Comparison of crystals that contain sulfur by maximum zone-centre phonon frequency without LO shift, volume per atom, band gap and density of states near the Fermi level

The table below lists the maximum zone-centre phonon frequency without LO shift, volume per atom, band gap and density of states near the Fermi level of 8 crystals that contain sulfur. All values were calculated with optB88-vdW in SIESTA 5.4.2.

```
crystal,structure,"max. phonon at Γ, no LO shift (cm⁻¹)",volume per atom (Å³),band gap (eV),DOS within 0.2 eV of the Fermi level (states/eV per atom)
GeSeS,P2/m,321.4,22.0,0.00,0.165
Cu3SbS4,I-42m,288.5,20.6,0.00,0.358
MoSnS4,P2/m,335.6,21.2,0.00,0.388
TaMoS4,P-6m2,433.8,19.1,0.00,0.409
TaCrS4,P-6m2,447.2,18.2,0.00,0.447
FeS,P4/nmm,395.0,16.1,0.00,0.539
PdPtS2,R3m,297.3,18.1,0.00,0.585
CrS2,P-3m1,330.2,17.4,0.00,0.637
```

At 447.2 cm⁻¹, TaCrS4 tops the table in maximum zone-centre phonon frequency without LO shift, while Cu3SbS4 sits at the bottom with 288.5 cm⁻¹. Within this table, the volume per atom and the maximum zone-centre phonon frequency without LO shift look unrelated.